Table of band gap, volume per atom, density and formation energy for crystals of space group Pm-3m

For 6 crystals of space group Pm-3m I calculated the band gap, volume per atom, density and formation energy with RPBE, using the unnamed code. The results are in the table below.

```
crystal   band gap (eV)  volume per atom (Å³)  density (g/cm³)  formation energy (eV/atom)
Li8S3O              3.1                 14.14              1.6                     −1.3317
Li8Se3O             2.5                 16.03              2.7                     −1.2388
Li8Te3O             1.7                 19.56              3.2                     −1.0442
Ni3RuSi8            0.0                 14.06              4.9                     −0.3404
Mg3GaC              0.0                 17.71              2.9                      0.1069
Mg3GaN              0.0                 16.40              3.2                     −0.2957
```

Down the group, the band gap falls each time: Li8S3O 3.1 eV, Li8Se3O 2.5 eV, Li8Te3O 1.7 eV. Where the formation energy is higher, the band gap is usually smaller. Of the entries, 3 contain oxygen. Their mean band gap is 2.4 eV, while the other crystals come to 0.0 eV.